Calculations with PBEsol+DMFT in w2dynamics supply the maximum lasting d-shell moment and maximum instantaneous d-shell moment of 13 crystals that contain gallium, and the table collects the results. It should be kept in mind that the geometries come from a prior relaxation with PBEsol. The calculations assume a paramagnet at 600 K. While the other values are calculated, the mean atomic mass simply follows from the chemical formula of each crystal.

| crystal | structure | max. lasting moment of a d shell (μB) | max. instantaneous moment of a d shell (μB) | mean atomic mass (u) |
|---|---|---|---|---|
| GaRu3Ge2 | P6/mmm | 0.282 | 1.50 | 86.4 |
| MgTiGaIr | F-43m | 0.000 | 1.63 | 83.5 |
| Li2GaRh | F-43m | 0.028 | 1.09 | 46.6 |
| Mn3Ga | Cu3Au type | 1.858 | 2.60 | 58.6 |
| GaNi | CsCl type | 0.039 | 0.95 | 64.2 |
| GaCoCuRu | P4mm | 0.607 | 1.53 | 73.3 |
| GaFe2AgTe4 | Fmm2 | 2.774 | 2.91 | 100.0 |
| MnGaNiRh | Pmmm | 3.705 | 3.83 | 71.6 |
| TiZnGaIr | F-43m | 0.030 | 1.61 | 93.8 |
| SrTiGaIr | F-43m | 0.051 | 1.67 | 99.4 |
| GaFe2AgTe4 | C2 | 2.741 | 2.87 | 100.0 |
| AlGaCo2Cu2Ru2 | P4mm | 0.584 | 1.53 | 68.0 |
| GaFe2AgTe4 | P1 | 2.737 | 2.87 | 100.0 |

Crystals with a larger maximum instantaneous d-shell moment tend to have a larger maximum lasting d-shell moment as well, although this is a tendency rather than a strict rule. Compare MgTiGaIr with GaRu3Ge2: MgTiGaIr has the larger maximum instantaneous d-shell moment, 1.63 μB against 1.50 μB, while its maximum lasting d-shell moment of 0.000 μB is smaller than the 0.282 μB of GaRu3Ge2.

Among the crystals in the table, 3 contain iron. Their mean maximum instantaneous d-shell moment is 2.88 μB, whereas the mean for the others is 1.79 μB. Of all the crystals in the table, MnGaNiRh has the largest maximum instantaneous d-shell moment, at 3.83 μB, whereas GaNi has the smallest maximum instantaneous d-shell moment, at 0.95 μB.